The table lists band gaps for 8 crystals of space group Immm, calculated at the RPBE level with SIESTA 5.4.2. Before these calculations, all structures had been relaxed with PBEsol. The mean atomic mass needs no calculation of the crystal and is derived from the formula alone.

| crystal | band gap (eV) | mean atomic mass (u) |
|---|---|---|
| TiNbV2O8 | 0.00 | 30.89 |
| Si3GeO8 | 3.80 | 23.74 |
| Sc2AlN3 | 0.51 | 26.49 |
| ZrHf2CN2 | 0.00 | 81.37 |
| Ge3PbO8 | 0.38 | 46.09 |
| SiGe3O8 | 2.21 | 31.16 |
| CoW2B2 | 0.00 | 89.65 |
| CoNi2Si6 | 0.00 | 38.31 |

- TiNbV2O8 and SiGe3O8 nearly match in mean atomic mass, at 30.89 u and 31.16 u, while their band gaps of 0.00 eV and 2.21 eV are well apart.
- A higher mean atomic mass generally goes with a smaller band gap across these crystals.
- Ge3PbO8 and TiNbV2O8 go against this tendency: Ge3PbO8 has the higher mean atomic mass (46.09 u against 30.89 u), yet its band gap is larger (0.38 eV against 0.00 eV).
- The mean band gap is 2.13 eV for the 3 crystals that contain germanium and 0.10 eV for all others.